Using SIESTA with LDA, we computed the minimum optical phonon frequency and longitudinal speed of sound of 6 crystals that contain tungsten. The table gives the values.

| crystal | structure | min. optical phonon at Γ (cm⁻¹) | longitudinal speed of sound (km/s) |
|---|---|---|---|
| Ru3W | Pmmm | 88.43 | 6.4 |
| WO3 | ReO3 type | -220.38 | 7.9 |
| Nb3W | P2/m | 138.87 | 5.0 |
| Ta3W5 | Pmmm | 91.08 | 4.9 |
| WO3 | P4/nmm | -143.88 | 7.1 |
| RhW | P4/mmm | 140.23 | 5.9 |

In most cases, the crystals with the higher longitudinal speed of sound showed the lower minimum optical phonon frequency. RhW and Ta3W5 went against the tendency. The longitudinal speed of sound was higher for RhW (5.9 km/s) than for Ta3W5 (4.9 km/s), while the minimum optical phonon frequency of RhW (140.23 cm⁻¹) was higher than that of Ta3W5 (91.08 cm⁻¹). The longitudinal speed of sound was highest for WO3 (ReO3 type) (7.9 km/s) and lowest for Ta3W5 (4.9 km/s). Frequencies listed as negative in the table were imaginary frequencies. Wherever one appeared, the structure was not stable in the form that was calculated.